For 13 crystals that contain indium we have calculated the density, volume per atom and band gap with RPBE, using GPAW, and the results are collected in the following table. We should add that the mean atomic mass does not come from the calculations, since it is fixed by the chemical formula alone.

```
crystal,density (g/cm³),volume per atom (Å³),mean atomic mass (u),band gap (eV)
In2O3 (R-3c),6.82,13.526,55.53,0.94
Al5InAs6 (P3m1),3.86,25.073,58.27,0.87
Al2InAs3 (I-4m2),4.19,26.001,65.59,0.80
AlInAsP (Pmn2_1),4.06,25.351,61.92,0.69
Al5InSb6 (P3m1),4.25,31.884,81.69,0.64
InP (wurtzite),4.47,27.088,72.90,0.50
InP (zinc blende),4.47,27.093,72.90,0.44
Al2InSb3 (P3m1),4.49,32.928,89.01,0.40
Al2GaInSb2As2 (Pm),4.51,29.075,78.98,0.00
In2SbAs (P-4m2),5.24,33.805,106.58,0.00
InAs (rock salt),6.48,24.327,94.87,0.00
AlInSbAs (Pm),4.62,30.406,84.62,0.00
InBAs2 (P3m1),5.28,21.675,68.87,0.00
```

For the 5 crystals that contain antimony, the mean band gap is 0.21 eV, and for all the others it is 0.53 eV. We can see a general tendency here: where the mean atomic mass is higher, the band gap is mostly smaller.

The tendency does not hold for Al5InSb6 and InBAs2. With a higher mean atomic mass (81.69 u against 68.87 u), Al5InSb6 still has a larger band gap (0.64 eV against 0.00 eV). A further exception appears when we compare Al2InSb3 with Al2GaInSb2As2. Although Al2InSb3 has a higher mean atomic mass than Al2GaInSb2As2, 89.01 u as opposed to 78.98 u, its band gap is larger, at 0.40 eV compared with 0.00 eV.

With RPBE, the calculated band gaps are usually smaller than those obtained in measurements.